### Crystals that contain gallium: mean nearest-neighbour distance and density

For 17 crystals that contain gallium we calculated the mean nearest-neighbour distance and density with PET-OMAD-S in UPET, and the table collects those values. The mean atomic mass column is just worked out from the formula of each crystal.

<table>
<tr><th>crystal</th><th>mean nearest-neighbour distance (Å)</th><th>mean atomic mass (u)</th><th>density (g/cm³)</th></tr>
<tr><td>AlGa3Ir4 (Im-3m)</td><td>2.61</td><td>125.6</td><td>15.28</td></tr>
<tr><td>GaIn6Sb7 (R3m)</td><td>2.78</td><td>115.1</td><td>5.66</td></tr>
<tr><td>Zn4GaHgOs2 (R-3m)</td><td>2.60</td><td>114.0</td><td>13.17</td></tr>
<tr><td>BaGa3Pt (I4mm)</td><td>2.70</td><td>108.3</td><td>8.42</td></tr>
<tr><td>GaIn4Sb3P2 (Imm2)</td><td>2.56</td><td>95.6</td><td>5.43</td></tr>
<tr><td>Ga4Sb3As (I-42m)</td><td>2.54</td><td>89.9</td><td>5.54</td></tr>
<tr><td>Ga4Te3Se3 (Pm)</td><td>2.51</td><td>89.9</td><td>5.36</td></tr>
<tr><td>GaAlSb2 (F-43m)</td><td>2.65</td><td>85.1</td><td>4.90</td></tr>
<tr><td>AgGaS2 (Amm2)</td><td>2.33</td><td>60.4</td><td>4.68</td></tr>
<tr><td>AlGa2In3P6 (P31m)</td><td>2.41</td><td>58.1</td><td>4.23</td></tr>
<tr><td>AlGa3As2N2 (Pm)</td><td>2.07</td><td>51.8</td><td>5.32</td></tr>
<tr><td>YGa3In2N6 (P3m1)</td><td>2.01</td><td>51.0</td><td>6.13</td></tr>
<tr><td>GaCuS2 (R-3m)</td><td>2.19</td><td>49.3</td><td>4.33</td></tr>
<tr><td>Al3Ga2In3N8 (Cm)</td><td>1.94</td><td>42.3</td><td>5.62</td></tr>
<tr><td>GaN (R-3m)</td><td>1.75</td><td>41.9</td><td>5.85</td></tr>
<tr><td>Ga2InBN4 (Pm)</td><td>1.79</td><td>40.1</td><td>6.24</td></tr>
<tr><td>Sc4GaInN6 (Cm)</td><td>2.19</td><td>37.4</td><td>5.58</td></tr>
</table>

If you try to match density against mean atomic mass, nothing systematic comes out here. Compare Ga4Te3Se3 and AlGa3As2N2. Their density is nearly the same, 5.36 g/cm³ and 5.32 g/cm³, but their mean atomic mass differs clearly, 89.9 u against 51.8 u. The density spans from 4.23 g/cm³ for AlGa2In3P6 up to 15.28 g/cm³ for AlGa3Ir4.